## Calculated values of minimum direct gaps for crystals of space group I-4m2

The following table reports calculated minimum direct gaps for 9 crystals of space group I-4m2, obtained with LDA in VASP. Structural relaxation had been carried out separately with PBE before the properties were computed. The column for the mean atomic mass contains values derived from the chemical formulae, not from the calculations.

```
crystal,mean atomic mass (u),minimum direct gap (eV)
Sc2GeTe4,96,0.148
Y2ScInN4,49,0.729
TaSi2BiO8,48,1.633
AlGa4P5,46,1.471
Sc2GaInN4,41,1.607
HfSi2SnO8,40,2.520
HfSi2GeO8,36,1.226
CsAlH4,27,4.027
KNaPdH4,25,2.142
```

- In general, the mean atomic mass decreases as the minimum direct gap increases, so that a larger minimum direct gap mostly goes with a lower mean atomic mass.
- This trend is not without exceptions. TaSi2BiO8 has a larger minimum direct gap than HfSi2GeO8 (1.633 eV against 1.226 eV), yet its mean atomic mass is higher (48 u against 36 u).
- The largest minimum direct gap in the table belongs to CsAlH4 (4.027 eV) and the smallest minimum direct gap to Sc2GeTe4 (0.148 eV).
- Separating the 3 crystals that contain scandium from the rest gives mean values of the minimum direct gap of 0.828 eV and 2.170 eV, respectively.